This table summarises the lattice parameter b and minimum direct gap of 7 crystals of space group Pmmm that contain hydrogen. Each value comes from an LDA calculation run in SIESTA 5.4.2.

| crystal | b (Å) | minimum direct gap (eV) |
|---|---|---|
| MgAgHBr2 | 3.57 | 2.3 |
| NaZnHBr2 | 3.68 | 2.3 |
| RbMgHBr2 | 3.98 | 3.9 |
| KMgHBr2 | 3.89 | 4.3 |
| NaZnHI2 | 3.98 | 1.0 |
| NaLi3H4 | 4.18 | 3.1 |
| NaZnHCl2 | 3.47 | 3.3 |

The largest lattice parameter b in the table belongs to NaLi3H4, at 4.18 Å, and the smallest to NaZnHCl2, at 3.47 Å. No clear trend links the minimum direct gap to the lattice parameter b across this set. The lattice parameter b increases at each step along NaZnHCl2 3.47 Å, NaZnHBr2 3.68 Å, NaZnHI2 3.98 Å, in which a single element is replaced by the next one down its group.